# Mean nearest-neighbour distance and density: crystals of two elements

We calculated the mean nearest-neighbour distance and density of 14 crystals of two elements with N12, using VASP. The table collects the results. Mean atomic mass comes straight from the formula, not from the calculations.

| crystal | structure | mean nearest-neighbour distance (Å) | mean atomic mass (u) | density (g/cm³) |
|---|---|---|---|---|
| GeSb | Pmna | 2.8325 | 97.19 | 7.1 |
| PtBi2 | Pa-3 | 2.7870 | 204.35 | 13.2 |
| AuRh | P4/mmm | 2.7856 | 149.94 | 16.1 |
| PdRu | WC type | 2.7035 | 103.75 | 12.3 |
| PtSb2 | Pa-3 | 2.6640 | 146.20 | 11.0 |
| PdRu | P-6m2 | 2.6549 | 103.75 | 12.2 |
| BeTe | NiAs type | 2.6494 | 68.31 | 6.1 |
| Ga3Os | P4_2/mnm | 2.4407 | 99.85 | 9.5 |
| Ga3Ru | P4_2/mnm | 2.4378 | 77.56 | 7.5 |
| Zr6C5 | C2/m | 2.2476 | 55.22 | 6.7 |
| ZrO2 | rutile | 2.0891 | 41.07 | 5.4 |
| Ti6C5 | C2/m | 2.0602 | 31.57 | 4.9 |
| ZrO2 | Pbcn | 2.0254 | 41.07 | 5.6 |
| PtN2 | Pa-3 | 1.6226 | 74.36 | 13.5 |

Crystals with a higher density mostly have a higher mean atomic mass too. PtN2 and PtSb2 go against this. PtN2 has the higher density, 13.5 g/cm³ to 11.0 g/cm³, while its mean atomic mass of 74.36 u is lower than the 146.20 u of PtSb2. Compared with PtN2, PtSb2 has heavier atoms and still the lower density. That follows from the room its atoms take up, 22.151 Å³ against 9.152 Å³, since density is mean atomic mass divided by volume per atom. Mean density: 5.9 g/cm³ for the 3 crystals that contain zirconium, 10.3 g/cm³ for all others.